Point defects in crystals that contain gallium: calculated distance to the site's neighbours and change in volume per atom

Below are calculated values of the distance to the site's neighbours and change in volume per atom for 17 point defects in crystals that contain gallium. The method is PET-OMat-S+D3(BJ), and the program is UPET.

```
crystal	crystal structure	defect	mean distance to neighbours (Å)	change in volume (%)
GaAl3N4	Pm-3m	S-doped, cell of 32 atoms	2.24	4.911
GaIn3Se4	P3m1	Pb-doped, cell of 32 atoms	2.84	2.048
GaIn3Se2S2	R3m	Bi-doped, cell of 32 atoms	2.90	1.630
GaAgO2	Pna2_1	Cd-doped, cell of 32 atoms	2.18	1.601
KGaF4	I-4m2	Zn-doped, cell of 30 atoms	1.89	1.229
GaInSbP	Pmm2	25% Te	2.81	1.127
Ga4TeSe3	P3m1	Sb-doped, cell of 48 atoms	2.61	0.677
AlGaO3	R3c	Mg-doped, cell of 40 atoms	2.08	0.513
GaInSe2	P6_3mc	6.25% Br, −1.5% biaxial strain in the (0001) plane	2.68	0.458
GaInS2	P-3m1	6.25% As	2.43	0.414
GaAlP2	R3m	As-doped, +4.5% biaxial strain in the (0001) plane, cell of 28 atoms	2.49	0.383
Ga2InN3	P3m1	O-doped, cell of 24 atoms	2.12	0.112
GaInP2	Cm	16.7% Hf	2.50	0.078
Ga3InTeSe3	P3m1	Cd-doped, cell of 32 atoms	2.76	-0.806
Ga3InTe2Se2	P3m1	P-doped, cell of 32 atoms	2.40	-1.362
AlGa5N6	Cm	Si-doped, cell of 36 atoms	1.78	-1.382
GaInTeSe	P3m1	25% As	2.46	-3.243
```

No clear link between the distance to the site's neighbours and the change in volume per atom can be seen here. As-doped GaAlP2 and GaInTeSe with 25% As are close in distance to the site's neighbours (2.49 Å, 2.46 Å). They differ clearly in change in volume per atom (0.383 %, −3.243 %). The 4 crystals that contain tellurium have a mean change in volume per atom of −1.183 %. For the others, the mean is 1.009 %. The change in volume per atom is largest for S-doped GaAl3N4, with 4.911 %. It is smallest for GaInTeSe with 25% As, with −3.243 %.